We calculated the minimum direct gap and density of 7 crystals of space group Pm-3m with LDA. The calculations used ABINIT. The table gives the results. Unlike the other columns, the mean atomic mass needs no calculation. The formula gives it.

| crystal | minimum direct gap (eV) | mean atomic mass (u) | density (g/cm³) |
|---|---|---|---|
| Mg3PN | 1.694 | 23.6 | 2.82 |
| Mg3ZnO4 | 3.759 | 25.3 | 4.62 |
| Mg3AsN | 1.592 | 32.4 | 3.73 |
| Mg3SbN | 0.968 | 41.7 | 4.38 |
| Sr3MgO4 | 2.215 | 43.9 | 4.90 |
| Sr3CdO4 | 0.708 | 54.9 | 5.98 |
| BaSr3O4 | 2.147 | 58.0 | 5.55 |

A trend links the two properties. When the mean atomic mass is higher, the density is usually higher as well. Compare Mg3AsN with Mg3ZnO4. The mean atomic mass of Mg3AsN is higher, at 32.4 u against 25.3 u. But its density is lower, at 3.73 g/cm³ against 4.62 g/cm³. Mg3AsN is less dense than Mg3ZnO4 despite its heavier atoms. The reason is the room they take up: the volume per atom is 14.4 Å³, against 9.1 Å³ for Mg3ZnO4. Along Mg3PN 2.82 g/cm³, Mg3AsN 3.73 g/cm³, Mg3SbN 4.38 g/cm³, the density goes up at each step. The series differs in one element, which moves down its group.